**Crystals of space group P2_1/m and their calculated density, formation energy and volume per atom**

We take 12 crystals of space group P2_1/m and compare their density, formation energy and volume per atom, calculated with MACE-MPA-0 using MACE. The mean atomic mass column comes from the formula alone, not from the calculations.

| crystal | mean atomic mass (u) | density (g/cm³) | formation energy (eV/atom) | volume per atom (Å³) |
|---|---|---|---|---|
| Mg3ZnO4 | 25 | 4.299 | −2.49 | 9.767 |
| HfTiS4 | 59 | 5.135 | −1.31 | 19.112 |
| YHO2 | 30 | 4.456 | −2.80 | 11.357 |
| Zr2HfN3 | 67 | 9.256 | −1.78 | 12.048 |
| Zr2CoP | 68 | 6.827 | −0.95 | 16.562 |
| Hf2NiPtSi2 | 111 | 11.866 | −0.99 | 15.556 |
| Al6S7 | 30 | 2.660 | −0.81 | 18.553 |
| Na2SnPCO7 | 27 | 3.098 | −2.00 | 14.279 |
| HfTiSi2 | 71 | 7.324 | −0.77 | 16.015 |
| ZrSiO4 | 31 | 4.584 | −3.08 | 11.068 |
| Si3Sn | 51 | 3.575 | 0.12 | 23.570 |
| BiSb | 165 | 7.866 | 0.01 | 34.910 |

The largest volume per atom belongs to BiSb, at 34.910 Å³, and the smallest volume per atom to Mg3ZnO4, at 9.767 Å³. Crystals with a larger volume per atom tend to have a higher formation energy as well, though not in every case. The trend fails for HfTiS4 and HfTiSi2. HfTiS4 leads in volume per atom, 19.112 Å³ to 16.015 Å³, and yet its formation energy of −1.31 eV/atom is lower than the −0.77 eV/atom of HfTiSi2. The mean volume per atom is 11.618 Å³ for the 4 crystals that contain oxygen and 19.541 Å³ for all the others.